### Results for crystals of space group Pm-3m that contain boron: density and volume per atom

The table lists the density and volume per atom of 13 crystals of space group Pm-3m that contain boron, calculated with PBE in VASP. Only the mean atomic mass is not a calculated value. It is derived from the formula.

```
crystal  mean atomic mass (u)  density (g/cm³)  volume per atom (Å³)
RhB4                     29.2              5.7                   8.5
Ta3BN3                   85.1             12.0                  11.8
Ba3AlB                   90.0              3.7                  40.0
Hf2B3                    77.9              8.8                  14.7
Zr2B3                    43.0              4.7                  15.1
B5Br3                    36.7              4.5                  13.4
Ir4B                    155.9             18.9                  13.7
AlFe3B                   41.1              6.3                  10.8
NdRh3B                   92.8             10.0                  15.4
YbB6                     34.0              5.6                  10.0
ScPt3B                  128.2             13.8                  15.4
Cr3RhB                   53.9              7.7                  11.7
B3C2                     11.3              2.7                   7.0
```

The highest density in the table belongs to Ir4B (18.9 g/cm³), the lowest to B3C2 (2.7 g/cm³). The mean atomic mass and the density tend to rise together: where the mean atomic mass is higher, the density is usually higher.

Ba3AlB and AlFe3B break the pattern. Ba3AlB has the higher mean atomic mass, 90.0 u to 41.1 u, but its density is lower, 3.7 g/cm³ to 6.3 g/cm³. Volume per atom explains why Ba3AlB is less dense than AlFe3B. It is 40.0 Å³ for Ba3AlB and 10.8 Å³ for AlFe3B, a large enough gap to offset the heavier atoms of Ba3AlB. Volumes from PBE tend to be a little above measured values, which makes the densities slightly too low.